For 13 crystals that contain oxygen we have calculated the density, density of states near the Fermi level and volume per atom with LDA, using CP2K 2026.2, and the results are collected in the following table. The mean atomic mass in the table is not a result of the calculations but follows directly from the formula.

```
crystal           structure  density (g/cm³)  DOS within 0.2 eV of the Fermi level (states/eV per atom)  volume per atom (Å³)  mean atomic mass (u)
CrO2               P4_2/mnm             5.14                                                       0.66                  9.04                    28
Ca2Ni2O5             P4/mmm             4.82                                                       0.65                 10.63                    31
CuSnO3                  R-3             7.00                                                       0.54                 10.92                    46
CoPO3                  P4mm             4.75                                                       0.52                  9.64                    28
NaTiO2                 R-3m             4.31                                                       0.46                  9.92                    26
CoAsO3                 P4mm             6.04                                                       0.45                 10.00                    36
CuSnO2               P4/nmm             6.44                                                       0.36                 13.82                    54
YTiO3      cubic perovskite             5.57                                                       0.34                 11.01                    37
In4PClO4               C2/m             5.61                                                       0.30                 17.46                    59
ScNiO3                 P4mm             5.02                                                       0.29                 10.03                    30
ZnCuO2                 P4mm             6.00                                                       0.22                 11.13                    40
Al2SnPbO6             P-3m1             6.79                                                       0.21                 11.64                    48
Bi2O3              P4_2/mcm             9.36                                                       0.09                 16.53                    93
```

In most cases, a crystal with a higher density of states near the Fermi level has a smaller volume per atom, though this should be read as a tendency rather than a strict rule. The tendency does not hold for Ca2Ni2O5 and NaTiO2. With a higher density of states near the Fermi level (0.65 states/eV per atom against 0.46 states/eV per atom), Ca2Ni2O5 still has a larger volume per atom (10.63 Å³ against 9.92 Å³). The density of states near the Fermi level ranges from 0.09 states/eV per atom for Bi2O3 up to 0.66 states/eV per atom for CrO2.